# Calculated lattice parameter a, density and maximum zone-centre phonon frequency without LO shift of crystals of the CsCl type

We calculate the lattice parameter a, density and maximum zone-centre phonon frequency without LO shift of 10 crystals of the CsCl type. We use PET-MAD-S 1.6 and run the calculations in UPET. The table below shows the results. Mean atomic mass is a property of the formula. It is not an output of the calculations.

```
crystal  mean atomic mass (u)  a (Å)  density (g/cm³)  max. phonon at Γ, no LO shift (cm⁻¹)
AlNi                     42.8   2.86            6.063                                 303.4
ScAg                     76.4   3.42            6.330                                 162.4
ScRu                     73.0   3.19            7.435                                 207.1
LaAg                    123.4   3.80            7.492                                  90.9
GaAg                     88.8   3.26            8.482                                 115.0
GaNi                     64.2   2.88            8.940                                 213.4
AgRu                    104.5   3.12           11.394                                 218.8
NbW                     138.4   3.24           13.488                                 186.9
WMo                     139.9   3.17           14.604                                 178.5
PtRu                    148.1   3.08           16.805                                 149.2
```

The lattice parameter a of LaAg is 3.80 Å. This is the largest value here. The smallest value belongs to AlNi, at 2.86 Å. Crystals with a larger lattice parameter a mostly have a lower maximum zone-centre phonon frequency without LO shift. An exception is ScRu against PtRu: ScRu has the larger lattice parameter a of the two (3.19 Å against 3.08 Å), yet its maximum zone-centre phonon frequency without LO shift of 207.1 cm⁻¹ is higher than that of PtRu (149.2 cm⁻¹).